Below are 12 crystals that contain sulfur. Their density of states near the Fermi level and Fermi velocity come from LDA calculations run in FLEUR MaX-R8.1. Before these calculations, the structures had been relaxed with rev-vdW-DF2. The column for mean atomic mass is taken from the formula alone.

```
crystal,DOS within 0.2 eV of the Fermi level (states/eV per atom),mean atomic mass (u),mean Fermi velocity (×10⁵ m/s)
NbS2 (R3m),0.924,52.34,2.337
TaSeS (R3m),0.784,97.33,2.650
MnNiS2 (R3m),0.782,44.44,2.490
FeS (P4/nmm),0.536,43.95,3.097
CrS2 (CdI2 type),0.790,38.71,2.331
Co2SeS (P4mm),1.174,57.22,2.194
PdS2 (CdI2 type),0.341,56.85,4.466
Cu2SeS (P4mm),0.738,59.53,4.042
ReSeS (R3m),0.741,99.08,3.302
Fe2SeS (P4mm),0.638,55.68,2.742
Ni2SeS (P4mm),1.177,57.10,3.152
HgBiS2 (P3m1),0.418,118.42,4.356
```

The Fermi velocity ranges from 2.194 ×10⁵ m/s for Co2SeS up to 4.466 ×10⁵ m/s for PdS2. On the whole, the density of states near the Fermi level falls as the Fermi velocity rises: where the Fermi velocity is higher, the density of states near the Fermi level tends to be lower. Ni2SeS and MnNiS2 go the other way. Although the Fermi velocity of Ni2SeS is higher (3.152 ×10⁵ m/s versus 2.490 ×10⁵ m/s), its density of states near the Fermi level of 1.177 states/eV per atom is higher than the 0.782 states/eV per atom found for MnNiS2. With a Fermi velocity of 3.097 ×10⁵ m/s for FeS and 3.152 ×10⁵ m/s for Ni2SeS, the two are close in Fermi velocity. Their densities of states near the Fermi level, 0.536 states/eV per atom and 1.177 states/eV per atom, are not.